### Computed effective hole mass and minimum direct gap for a set of crystals that contain oxygen

For 10 crystals that contain oxygen, the effective hole mass and minimum direct gap listed here were calculated with LDA, using GPAW. The structures used here had been relaxed beforehand with PBEsol. The mean atomic mass in the table is not a result of the calculations but follows from the formula.

| crystal | structure | hole mass (mₑ) | mean atomic mass (u) | minimum direct gap (eV) |
|---|---|---|---|---|
| ZnSnO3 | R32 | 1.615 | 46 | 1.2 |
| NbInO4 | P-4m2 | 1.552 | 45 | 2.3 |
| SiGePb2O8 | P3 | 4.229 | 54 | 1.3 |
| ZrTiPb2O6 | I4/m | 0.649 | 65 | 2.1 |
| Al2O3 | C2/m | 4.098 | 20 | 4.9 |
| Au8SO3 | P-42m | 0.665 | 138 | 0.4 |
| ScAuO2 | P6_3/mmc | 0.606 | 68 | 1.9 |
| Sr2TiO4 | I4/mmm | 1.461 | 41 | 2.1 |
| BaSrZr2O6 | Fm-3m | 1.210 | 50 | 3.2 |
| LiNbO3 | R3c | 1.840 | 30 | 3.5 |

- As a rule, the effective hole mass tends to be smaller where the mean atomic mass is higher.
- Against this tendency, SiGePb2O8 has a higher mean atomic mass than Sr2TiO4 (54 u against 41 u) but a larger effective hole mass (4.229 mₑ against 1.461 mₑ).
- With 4.229 mₑ, SiGePb2O8 has the largest effective hole mass in the table, and ScAuO2 has the smallest, at 0.606 mₑ.